## Worked example: minimum direct gap, maximum zone-centre phonon frequency without LO shift, density and minimum optical phonon frequency of crystals that contain arsenic

Using VASP at the PBEsol level, we computed the minimum direct gap, maximum zone-centre phonon frequency without LO shift, density and minimum optical phonon frequency of 11 crystals that contain arsenic. The table collects these results.

| crystal | minimum direct gap (eV) | max. phonon at Γ, no LO shift (cm⁻¹) | density (g/cm³) | min. optical phonon at Γ (cm⁻¹) |
|---|---|---|---|---|
| Mg3As2 (Pn-3m) | 0.715 | 355.8 | 3.160 | -48.38 |
| KAs4ClO6 (P6/mmm) | 3.333 | 795.2 | 3.651 | 11.55 |
| In5As2P3 (I-4m2) | 0.148 | 317.5 | 5.118 | 32.70 |
| Al3InSb2As2 (Amm2) | 0.290 | 338.4 | 4.490 | 35.27 |
| Al3InAs4 (Pm) | 1.141 | 359.2 | 4.264 | 44.45 |
| AlGa2In2As5 (Imm2) | 0.193 | 359.0 | 5.150 | 45.06 |
| Ga2InB2As5 (I-4m2) | 0.220 | 580.3 | 5.489 | 46.68 |
| Al3In2As4P (Imm2) | 1.006 | 393.1 | 4.375 | 47.59 |
| CdAs2 (I4_122) | 0.818 | 253.2 | 5.885 | 49.83 |
| Al2Ga2Sb3As (P-4m2) | 0.543 | 344.6 | 4.790 | 51.87 |
| Ca2AuAs (Heusler) | 0.190 | 194.5 | 6.397 | 64.24 |

Crystals with a higher minimum optical phonon frequency mostly have a higher density as well, although this is a tendency rather than a strict rule. The tendency does not hold for Al3In2As4P and In5As2P3. The minimum optical phonon frequency of Al3In2As4P is higher, 47.59 cm⁻¹ against 32.70 cm⁻¹, but its density, 4.375 g/cm³, is lower than that of In5As2P3, 5.118 g/cm³.

The phonon frequencies listed here include negative numbers. These should be read as imaginary frequencies, which mean that this form of the structure is not stable.